Electron affinity, band gap and mean nearest-neighbour distance across sheets that contain arsenic

What follows is a table of 6 sheets that contain arsenic. The electron affinity, band gap and mean nearest-neighbour distance in it were calculated at the PBE+D3(BJ) level with the unnamed code.

```
crystal          form  electron affinity (eV)  band gap (eV)  mean nearest-neighbour distance (Å)
AsPS3    single layer                    3.74            2.1                                 2.17
GeAsSe   single layer                    3.74            1.9                                 2.41
CaAsTe3      2 layers                    4.70            0.8                                 2.69
As2Se3       4 layers                    4.45            0.6                                 2.53
As2O3        2 layers                    2.03            4.0                                 1.81
As2Te3       3 layers                    4.21            0.5                                 2.74
```

- On the whole, mean nearest-neighbour distance and band gap move in opposite directions here. Where the mean nearest-neighbour distance is larger, the band gap is usually smaller.
- Compare CaAsTe3 with As2Se3. Although CaAsTe3 has the larger mean nearest-neighbour distance, 2.69 Å against 2.53 Å, its band gap of 0.8 eV is larger than that of As2Se3, 0.6 eV.
- The mean nearest-neighbour distance ranges from 1.81 Å for As2O3 up to 2.74 Å for As2Te3.